# Results for crystals that contain phosphorus: band gap and Poisson's ratio

For 11 crystals that contain phosphorus, the table gives the band gap and Poisson's ratio as calculated with PBE. The calculations were run in the unnamed code. Unlike the other columns, the mean atomic mass needs no calculation, since it is fixed by the formula alone.

| crystal | band gap (eV) | mean atomic mass (u) | Poisson's ratio |
|---|---|---|---|
| AlGaPN (Pmm2) | 0.0 | 35 | 0.258 |
| Ga6PN5 (P31m) | 1.2 | 43 | 0.250 |
| Al4SbAsP2 (R3m) | 0.4 | 46 | 0.256 |
| ZnGeP2 (I-42d) | 1.1 | 50 | 0.230 |
| GaP (wurtzite) | 1.3 | 50 | 0.229 |
| ZnSnP2 (I-42d) | 0.7 | 62 | 0.250 |
| GaInP2 (R3m) | 0.5 | 62 | 0.256 |
| Al3In3SbAs2P3 (Pm) | 0.0 | 66 | 0.268 |
| AlGa3SbAs2P (Cm) | 0.3 | 67 | 0.237 |
| Al2In4As5P (P1) | 0.3 | 77 | 0.269 |
| In2BSb2P (P3m1) | 0.0 | 86 | 0.301 |

The band gap mostly runs against the Poisson's ratio, so that a higher Poisson's ratio tends to come with a smaller band gap. AlGa3SbAs2P and GaInP2 are one counterexample. The Poisson's ratio of GaInP2 (0.256) is higher than that of AlGa3SbAs2P (0.237), but the band gap of GaInP2 (0.5 eV) is larger than that of AlGa3SbAs2P (0.3 eV).

Taken together, the 4 crystals in the table that contain indium have a mean Poisson's ratio of 0.274. For the other crystals, the mean is 0.244. Looking at the Poisson's ratio column, In2BSb2P comes out on top with 0.301 and GaP at the bottom with 0.229.